Data set on crystals that contain indium: density and mean nearest-neighbour distance

In the table, 9 crystals that contain indium are listed together with their density and mean nearest-neighbour distance, obtained from PET-OMat-S calculations performed in UPET 0.3.1. The mean atomic mass listed for each crystal is fixed by its formula rather than computed. It cannot be concluded from these calculations that all of the crystals can be prepared, and some of them exist only on paper.

```
crystal           structure  density (g/cm³)  mean atomic mass (u)  mean nearest-neighbour distance (Å)
AlGaIn2P4               I-4              4.0                  56.3                                 2.43
Al3InP4               Pm-3m              3.8                  40.0                                 2.60
Sc3Al3Ga3In2BN12         P3              4.7                  34.7                                 1.91
La6In2CN              Fm-3m              6.4                 108.9                                 2.81
In8CoCuPd2           I4/mmm              8.0                 104.5                                 2.72
Mg3In              P6_3/mmc              3.4                  46.9                                 3.17
MnInCu2             Heusler              8.3                  74.2                                 2.68
In4GeSb2Se            I-42m              5.2                 106.8                                 2.74
Al3Ga4InSb6As2           Pm              4.8                  84.7                                 2.61
```

Of the crystals listed, MnInCu2 has the highest density, 8.3 g/cm³, and Mg3In has the lowest density, 3.4 g/cm³. A broad positive relation between mean atomic mass and density is observed: a higher mean atomic mass mostly goes with a higher density. This does not hold for In4GeSb2Se compared with MnInCu2. With a higher mean atomic mass, 106.8 u versus 74.2 u, In4GeSb2Se nonetheless has a lower density, 5.2 g/cm³ versus 8.3 g/cm³. The lower density of In4GeSb2Se compared with MnInCu2 is explained by its volume per atom of 33.8 Å³, against 14.8 Å³, which outweighs its heavier atoms. Averaged over the 4 crystals that contain aluminium, the density is 4.3 g/cm³. For the remaining crystals the mean is 6.3 g/cm³.